Change in volume per atom and distance to the site's neighbours of point defects in crystals that contain magnesium

This entry covers 9 point defects in crystals that contain magnesium. Their change in volume per atom and distance to the site's neighbours were calculated with r2SCAN, using GPAW.

<table>
<tr><th>crystal</th><th>crystal structure</th><th>defect</th><th>change in volume (%)</th><th>mean distance to neighbours (Å)</th></tr>
<tr><td>MgCr2O4</td><td>I4_1/amd</td><td>Bi-doped, cell of 28 atoms</td><td>5.7</td><td>2.1831</td></tr>
<tr><td>MgO</td><td>rock salt</td><td>12.5% F</td><td>6.4</td><td>2.2127</td></tr>
<tr><td>Mg3HgSe2S2</td><td>P3m1</td><td>25% As</td><td>0.0</td><td>2.6235</td></tr>
<tr><td>MgAl2C2</td><td>P-3m1</td><td>Cu-doped, cell of 45 atoms</td><td>0.0</td><td>2.6687</td></tr>
<tr><td>Li2Mg2BiAs</td><td>P-4m2</td><td>25% Sn</td><td>-0.6</td><td>2.8352</td></tr>
<tr><td>Mg2Pb</td><td>antifluorite</td><td>25% Al</td><td>-1.8</td><td>2.8632</td></tr>
<tr><td>MgGaAu</td><td>P-62m</td><td>16.7% In</td><td>3.9</td><td>2.8689</td></tr>
<tr><td>Mg2Pb4SeS5</td><td>P3m1</td><td>Sb-doped, cell of 36 atoms</td><td>-0.9</td><td>2.8771</td></tr>
<tr><td>MgZn2</td><td>P6_3/mmc</td><td>25% Li</td><td>-1.4</td><td>3.0207</td></tr>
</table>

The change in volume per atom ranges from -1.8 % for Mg2Pb with 25% Al to 6.4 % for MgO with 12.5% F. A larger change in volume per atom usually goes with a smaller distance to the site's neighbours here. This is a tendency, not a strict rule. MgGaAu with 16.7% In and Li2Mg2BiAs with 25% Sn do not fit the tendency. The change in volume per atom is 3.9 % for MgGaAu with 16.7% In and -0.6 % for Li2Mg2BiAs with 25% Sn. The distance to the site's neighbours is 2.8689 Å for MgGaAu with 16.7% In and 2.8352 Å for Li2Mg2BiAs with 25% Sn, so the distance to the site's neighbours of MgGaAu with 16.7% In is larger.